Calculations with MS2 in VASP give the degree of spin polarisation near the Fermi level and density of states near the Fermi level shown here. The set holds 6 crystals of two elements.

```
crystal   structure  degree of spin polarisation (%)  DOS within 0.2 eV of the Fermi level (states/eV per atom)
TiAg      CsCl type                              0.6                                                        0.7
MnPt3    Cu3Au type                             23.2                                                        0.7
HfV         WC type                             11.4                                                        0.7
AgRu         P4/mmm                             34.5                                                        1.0
PrO2       fluorite                            100.0                                                        1.6
ErAs      rock salt                             95.9                                                        3.5
```

As a rule, a higher degree of spin polarisation near the Fermi level goes with a higher density of states near the Fermi level. Some crystals may not follow it. Take PrO2 and ErAs. PrO2 has the higher degree of spin polarisation near the Fermi level, 100.0 % against 95.9 %. But its density of states near the Fermi level is lower, 1.6 states/eV per atom against 3.5 states/eV per atom.